Crystals that contain scandium and their calculated maximum zone-centre phonon frequency without LO shift, transverse speed of sound, Young's modulus and Poisson's ratio

Listed below are the maximum zone-centre phonon frequency without LO shift, transverse speed of sound, Young's modulus and Poisson's ratio of 19 crystals that contain scandium, as calculated using PET-OMat-S and the UPET code.

| crystal | structure | max. phonon at Γ, no LO shift (cm⁻¹) | transverse speed of sound (km/s) | Young's modulus (GPa) | Poisson's ratio |
|---|---|---|---|---|---|
| Li6ScPb | R-3m | 344.28 | 1.643 | 22.3 | 0.3383 |
| ScTlSe2 | R-3m | 251.91 | 1.945 | 60.8 | 0.2631 |
| Sc2V2CuPt | P4/mmm | 240.90 | 2.098 | 88.3 | 0.3470 |
| Lu3Sc5Se | P-62m | 210.66 | 2.197 | 74.8 | 0.2584 |
| ScNbGe2 | Amm2 | 274.19 | 2.359 | 97.1 | 0.3513 |
| Sc2SiPb | Pmn2_1 | 302.56 | 2.525 | 98.4 | 0.2628 |
| ScTaRu2Si2 | Pmn2_1 | 407.46 | 3.104 | 219.5 | 0.3104 |
| Sc2Fe3Ru3C2 | P-4m2 | 690.21 | 3.573 | 248.2 | 0.2516 |
| YScIn2N4 | I-4m2 | 506.63 | 3.741 | 232.8 | 0.2580 |
| YScInN3 | Cm | 585.30 | 4.061 | 246.5 | 0.2392 |
| ScV2BrN2 | P-6m2 | 500.10 | 4.136 | 216.3 | 0.1911 |
| Sc4GaB2N7 | Cm | 1335.06 | 4.193 | 166.7 | 0.2648 |
| Sc4Al2InN7 | R3m | 669.55 | 4.967 | 300.3 | 0.2472 |
| YSc2AlN4 | C2/m | 651.44 | 5.111 | 297.6 | 0.2286 |
| ScAl2GaN4 | R3m | 737.75 | 5.314 | 343.0 | 0.2427 |
| ScAl5N6 | P3m1 | 822.46 | 5.347 | 237.0 | 0.2786 |
| YSc4N5 | I4/m | 552.83 | 5.532 | 336.9 | 0.1938 |
| Sc4AlN5 | R-3m | 666.83 | 5.749 | 338.7 | 0.2165 |
| Sc5AlN6 | C2/m | 680.66 | 5.863 | 348.8 | 0.2072 |

In general, a higher Poisson's ratio is accompanied by a lower Young's modulus. One departure from the trend involves Sc4Al2InN7 and ScV2BrN2: Sc4Al2InN7 has the higher Poisson's ratio of the two (0.2472 versus 0.1911) but the higher Young's modulus (300.3 GPa versus 216.3 GPa). For ScTlSe2 and YScIn2N4, the Poisson's ratio is almost equal (0.2631 and 0.2580), but the Young's modulus is 60.8 GPa and 232.8 GPa, respectively.